**Electron affinity, ionisation energy and band gap across a set of films that contain zinc**

GPAW was used with PW91 to calculate electron affinity, ionisation energy and band gap. The calculations cover 11 films that contain zinc. The table below gives the results. PBEsol was used for an earlier relaxation of the crystal structures.

| crystal | crystal structure | film | electron affinity (eV) | ionisation energy (eV) | band gap (eV) |
|---|---|---|---|---|---|
| ZnHgSe2(11-20) | P3m1 | 8.3 Å | 4.378 | 5.67 | 1.290 |
| ZnHgSeS(11-20) | R3m | 6.1 Å | 4.330 | 5.69 | 1.362 |
| ZnO(001) | rock salt | 6.4 Å | 4.313 | 5.12 | 0.804 |
| ZnCdHgSe3(11-20) | P3m1 | 6.3 Å | 4.264 | 5.56 | 1.299 |
| Zn2TeSe(11-20) | R3m | 8.3 Å | 3.666 | 5.43 | 1.769 |
| ZnCd2Te3(11-20) | P3m1 | 9.0 Å | 3.624 | 5.27 | 1.645 |
| Zn6Te5Se(100) | C2 | 6.4 Å | 3.615 | 5.32 | 1.707 |
| ZnP2(001) | P4_12_12 | 18.4 Å | 3.596 | 5.01 | 1.414 |
| MgZnO2(010) | – | 11 Å, Mg at the surface | 3.520 | 5.26 | 1.744 |
| MgZn2SnO4(010) | – | 11 Å, Sn at the surface | 3.279 | 5.39 | 2.116 |
| MgZnNF(11-20) | P-6m2 | 7.0 Å | 3.254 | 4.63 | 1.379 |

The largest electron affinity in the table is that of ZnHgSe2(11-20), 4.378 eV. The smallest is that of MgZnNF(11-20), 3.254 eV. Sorting by ionisation energy gives a rough picture of the electron affinity. Crystals with a higher ionisation energy mostly also have a larger electron affinity. The tendency does not hold for every pair. For MgZn2SnO4(010), the ionisation energy is higher than for ZnO(001) (5.39 eV and 5.12 eV), but the electron affinity is smaller (3.279 eV and 4.313 eV). The 3 crystals that contain mercury have a mean electron affinity of 4.324 eV. The other crystals have a mean electron affinity of 3.608 eV.